Calculations with PBEsol, run in VASP, provide the defect formation energy, density of states near the Fermi level and maximum shift of a host atom of the 14 oxygen interstitials in the table below.

```
crystal  crystal structure                                                                      defect  defect formation energy (eV)  DOS within 0.4 eV of the Fermi level (states/eV per atom)  max. shift of a host atom (Å)
ZrTiH4                C2/m                                            O interstitial, cell of 25 atoms                         −2.95                                                      0.348                           2.24
LaB6                 Pm-3m                                            O interstitial, cell of 29 atoms                          0.19                                                      0.141                           0.36
MoSi2               I4/mmm                                            O interstitial, cell of 28 atoms                          1.82                                                      0.176                           0.26
Sb                    R-3m                                            O interstitial, cell of 33 atoms                         −0.90                                                      0.252                           0.49
TaW3Si8             P4/mmm                                            O interstitial, cell of 25 atoms                          0.52                                                      0.194                           0.21
TaNb2N3              P-6m2  O interstitial, +1.5% biaxial strain in the (0001) plane, cell of 25 atoms                          0.10                                                      0.073                           0.12
ZrTaB4              P6/mmm                                            O interstitial, cell of 25 atoms                          1.72                                                      0.208                           0.23
Mg                     fcc                                            O interstitial, cell of 28 atoms                         −4.10                                                      0.472                           0.06
ZrMoN2               P-6m2                                            O interstitial, cell of 33 atoms                         −1.27                                                      0.439                           2.27
Rb                     bcc                                            O interstitial, cell of 33 atoms                         −2.98                                                      0.824                           1.15
HfB2                P6/mmm                                            O interstitial, cell of 25 atoms                          2.05                                                      0.150                           0.17
Hf2IrRe            Heusler                                            O interstitial, cell of 33 atoms                         −1.79                                                      0.253                           0.38
ZrN              rock salt                                            O interstitial, cell of 33 atoms                         −0.19                                                      0.321                           0.28
TiTaSi2               R-3m                                            O interstitial, cell of 29 atoms                         −0.32                                                      0.532                           0.21
```

When we move to crystals whose defect formation energy is higher, the density of states near the Fermi level mostly becomes lower. The O interstitial in MoSi2 runs against this tendency: its defect formation energy is higher than that of the O interstitial in TaNb2N3 (1.82 eV against 0.10 eV), yet its density of states near the Fermi level is higher (0.176 states/eV per atom against 0.073 states/eV per atom). The O interstitial in TiTaSi2 and the O interstitial in ZrTiH4 also break the tendency: the O interstitial in TiTaSi2 has the higher defect formation energy, −0.32 eV against −2.95 eV, but its density of states near the Fermi level of 0.532 states/eV per atom is higher than the 0.348 states/eV per atom of the O interstitial in ZrTiH4. The 3 crystals that contain boron have a mean defect formation energy of 1.32 eV, the others a mean of −1.10 eV. Although the defect formation energy of the O interstitial in ZrTiH4 (−2.95 eV) almost equals that of the O interstitial in Rb (−2.98 eV), their densities of states near the Fermi level differ clearly: 0.348 states/eV per atom against 0.824 states/eV per atom.